The table below lists the band gap, effective hole mass and effective electron mass of 10 crystals that contain nitrogen, calculated with PBEsol in VASP. The crystal structures used in these calculations had previously been relaxed with PBE. Mean atomic masses are included for reference. They follow from the formula and are not outputs of the calculations.

```json
[
  {"crystal": "Sc2AlGaN4", "structure": "Pmm2", "band gap (eV)": 1.332, "hole mass (mₑ)": 0.5, "electron mass (mₑ)": 0.798, "mean atomic mass (u)": 30},
  {"crystal": "ScInN2", "structure": "R-3m", "band gap (eV)": 1.800, "hole mass (mₑ)": 0.4, "electron mass (mₑ)": 0.692, "mean atomic mass (u)": 47},
  {"crystal": "HfSi4GeN8", "structure": "Pm", "band gap (eV)": 2.673, "hole mass (mₑ)": 1.2, "electron mass (mₑ)": 0.654, "mean atomic mass (u)": 34},
  {"crystal": "Y2GaN3", "structure": "P-3m1", "band gap (eV)": 0.902, "hole mass (mₑ)": 0.5, "electron mass (mₑ)": 0.333, "mean atomic mass (u)": 48},
  {"crystal": "Mg4Si3GeN8", "structure": "P1", "band gap (eV)": 3.471, "hole mass (mₑ)": 1.6, "electron mass (mₑ)": 0.319, "mean atomic mass (u)": 23},
  {"crystal": "YSc2GaN4", "structure": "R3m", "band gap (eV)": 0.474, "hole mass (mₑ)": 0.6, "electron mass (mₑ)": 0.319, "mean atomic mass (u)": 38},
  {"crystal": "BaLi4N2", "structure": "I4_1/amd", "band gap (eV)": 0.666, "hole mass (mₑ)": 2.1, "electron mass (mₑ)": 0.281, "mean atomic mass (u)": 28},
  {"crystal": "ScAlGa2N4", "structure": "P-42m", "band gap (eV)": 2.358, "hole mass (mₑ)": 1.7, "electron mass (mₑ)": 0.256, "mean atomic mass (u)": 33},
  {"crystal": "YSc4Ga2InN8", "structure": "C222", "band gap (eV)": 1.135, "hole mass (mₑ)": 0.3, "electron mass (mₑ)": 0.241, "mean atomic mass (u)": 40},
  {"crystal": "Al2GaInN4", "structure": "Pm", "band gap (eV)": 1.544, "hole mass (mₑ)": 0.5, "electron mass (mₑ)": 0.204, "mean atomic mass (u)": 37}
]
```

A higher mean atomic mass mostly goes together with a smaller effective hole mass in this table. The tendency does not hold for HfSi4GeN8 and Sc2AlGaN4: with 34 u the mean atomic mass of HfSi4GeN8 is higher than the 30 u of Sc2AlGaN4, while the effective hole mass of HfSi4GeN8, 1.2 mₑ, is larger than that of Sc2AlGaN4, 0.5 mₑ. Of the crystals in the table, BaLi4N2 has the largest effective hole mass at 2.1 mₑ, and YSc4Ga2InN8 the smallest at 0.3 mₑ. Among the crystals in the table, 3 contain indium. Their mean effective hole mass is 0.4 mₑ, while that of the rest is 1.2 mₑ.